Calculations with PBEsol in VASP provided the density of states near the Fermi level, distance to the site's neighbours and change in volume per atom of the 9 point defects in crystals that contain tantalum listed here.

| crystal | crystal structure | defect | DOS within 0.4 eV of the Fermi level (states/eV per atom) | mean distance to neighbours (Å) | change in volume (%) |
|---|---|---|---|---|---|
| TaC | WC type | O-doped, cell of 36 atoms | 0.691 | 2.30 | -0.2 |
| TaNbN | P3m1 | C-doped, cell of 27 atoms | 0.407 | 2.16 | 0.3 |
| Ta2Mo3C5 | P-6m2 | 20% O | 0.458 | 2.25 | 0.5 |
| TiTa2NbC4 | Cmmm | 6.25% B | 0.315 | 2.23 | 0.6 |
| TaWMo2N4 | P3m1 | 6.25% B | 0.331 | 2.19 | 0.7 |
| TiTa3Mo4 | Cmm2 | 6.25% Hf | 0.919 | 2.97 | 0.9 |
| Ti3TaSi4 | Pmmm | 8.33% Hf | 0.583 | 2.81 | 1.2 |
| TaCo6W | P-6m2 | 5.56% Pt | 0.879 | 2.58 | 2.2 |
| TaNbN2 | P-3m1 | 12.5% S | 0.326 | 2.35 | 5.3 |

Crystals with a larger distance to the site's neighbours mostly have a higher density of states near the Fermi level as well. TiTa2NbC4 with 6.25% B does not follow this tendency: its distance to the site's neighbours is larger than that of C-doped TaNbN (2.23 Å compared with 2.16 Å), yet its density of states near the Fermi level is lower (0.315 states/eV per atom compared with 0.407 states/eV per atom).